This entry collects the maximum atomic spin moment, gap between filled and empty levels and outward shift of the neighbours of 9 fluorine vacancies. The values are results of PBEsol calculations performed with the unnamed plane-wave code.

\begin{tabular}{lrrrrr}
\hline
crystal & crystal structure & defect & max. spin moment of an atom (μB) & gap between filled and empty levels (eV) & mean outward shift of neighbours (Å) \\
\hline
MnF2 & P4\_2/mnm & F vacancy, cell of 23 atoms & 4.14 & 0.22 & -0.12 \\
K2MnF4 & I4/mmm & F vacancy (6-fold site), cell of 27 atoms & 4.08 & 0.38 & -0.16 \\
NiF2 & P4\_2/mnm & F vacancy, cell of 23 atoms & 1.56 & 0.00 & -0.03 \\
CuSnF6 & P-1 & F vacancy (site 3 of 3), cell of 31 atoms & 0.64 & 0.00 & 0.05 \\
BaCuF4 & Cmc2\_1 & F vacancy (site 1 of 4), cell of 23 atoms & 0.59 & 0.19 & -0.13 \\
RbAsF6 & R-3 & F vacancy, cell of 23 atoms & 0.12 & 0.82 & -0.01 \\
Cs2LiGaF6 & P-3m1 & F vacancy, cell of 29 atoms & 0.11 & 0.79 & 0.05 \\
LaOF & R-3m & F vacancy, cell of 23 atoms & 0.05 & 0.65 & -0.01 \\
Cs3RbF4 & Pm-3m & F vacancy (next to 6 Cs), cell of 31 atoms & 0.02 & 0.00 & 0.08 \\
\hline
\end{tabular}

The values of outward shift of the neighbours lie between -0.16 Å, found for the F vacancy in K2MnF4, and 0.08 Å, found for the F vacancy in Cs3RbF4. In general, a larger outward shift of the neighbours is accompanied by a smaller maximum atomic spin moment, though the relation is not strict. The tendency does not hold for the F vacancy in NiF2 and the F vacancy in BaCuF4. With an outward shift of the neighbours of -0.03 Å, the F vacancy in NiF2 lies above the F vacancy in BaCuF4 at -0.13 Å, yet the maximum atomic spin moment of the F vacancy in NiF2 is larger, with 1.56 μB against 0.59 μB. A further exception is found in the F vacancy in CuSnF6 and the F vacancy in RbAsF6: the F vacancy in CuSnF6 has the larger outward shift of the neighbours (0.05 Å against -0.01 Å), yet its maximum atomic spin moment (0.64 μB) is larger than that of the F vacancy in RbAsF6 (0.12 μB).